This table collects calculated values of minimum optical phonon frequency, elastic constant C12, lattice parameter a and elastic constant C11 for 10 crystals with the antifluorite structure. The calculations used r2SCAN as implemented in GPAW.

```
crystal  min. optical phonon at Γ (cm⁻¹)  C12 (GPa)  a (Å)  C11 (GPa)
Al2Pt                             236.30        116   5.91      188.7
Mg2Sn                             194.50         25   6.76       89.3
Ba2Si                              77.18          9   8.02       50.9
Al2Ir                             242.10        125   5.86      204.5
Mg2Si                             264.02         23   6.34      128.6
Li2Te                             251.64         16   6.53       48.5
Li2Se                             280.38         18   6.01       69.3
Ag2Pb                              80.87         59   6.64       52.9
Ga2Pt                             163.36        124   5.94      156.9
Zn2Ge                             127.61         65   5.96       92.5
```

At 8.02 Å, the lattice parameter a of Ba2Si is the largest in the table. At the other end stands Al2Ir, with 5.86 Å. On the whole, the crystals with the larger lattice parameter a are those with the lower elastic constant C11. Mg2Sn and Li2Te form an exception. The lattice parameter a of Mg2Sn (6.76 Å) is larger than that of Li2Te (6.53 Å). Even so, the elastic constant C11 of Mg2Sn (89.3 GPa) is higher than that of Li2Te (48.5 GPa). The lattice parameter a hardly separates Al2Pt (5.91 Å) from Zn2Ge (5.96 Å). The elastic constant C11 does, with 188.7 GPa against 92.5 GPa.